### Calculated maximum shift of a host atom, defect formation energy and outward shift of the neighbours of point defects in crystals that contain bismuth

Calculations with PBEsol, carried out in GPAW, provide the maximum shift of a host atom, defect formation energy and outward shift of the neighbours of the 10 point defects in crystals that contain bismuth listed in the table below.

```
crystal	crystal structure	defect	max. shift of a host atom (Å)	defect formation energy (eV)	mean outward shift of neighbours (Å)
InBi2SbTe6	–	Bi vacancy (site 1 of 2), sheet, cell of 19 atoms	2.0	1.88	0.01
ScGeBiTe4	–	Te vacancy (next to 3 Ge and 3 Sc), sheet, cell of 27 atoms	0.6	2.52	-0.10
MnBi2Te4	–	Mn-on-Bi antisite, sheet, cell of 28 atoms	0.4	0.79	-0.26
Bi2Sb2Te3Se3	–	Se-on-Sb antisite (3-fold site), sheet, cell of 20 atoms	0.8	1.24	0.13
Ga3Bi2As	Imm2	Ga vacancy (next to 2 As and 2 Bi), cell of 29 atoms	0.5	1.60	-0.31
BiSbTe2Se	–	Se vacancy (next to 2 Bi and 4 Sb), sheet, cell of 19 atoms	0.2	1.91	-0.12
Nb6BiSb	Pm-3	Sb vacancy, cell of 31 atoms	0.0	5.80	-0.03
BiSbTe3	–	Te vacancy (next to 4 Bi and 2 Sb), sheet, cell of 19 atoms	0.3	1.78	-0.16
B12BiSb2As3P6	Pm	B vacancy (site 4 of 9), cell of 23 atoms	0.4	1.18	-0.03
Bi3SbTe4Se2	–	Te-on-Bi antisite (site 2 of 3), sheet, cell of 20 atoms	0.1	1.39	-0.08
```

- Of the crystals in the table, the Se-on-Sb antisite in Bi2Sb2Te3Se3 has the largest outward shift of the neighbours (0.13 Å) and the Ga vacancy in Ga3Bi2As the smallest (−0.31 Å).
- For the crystals considered here, the outward shift of the neighbours and the maximum shift of a host atom vary largely independently of each other.
- A mean outward shift of the neighbours of −0.04 Å is found for the 7 crystals that contain antimony, compared with −0.22 Å for the rest of the table.

Only neutral defects are treated, with energies defined relative to the pure elements as the source and sink of atoms.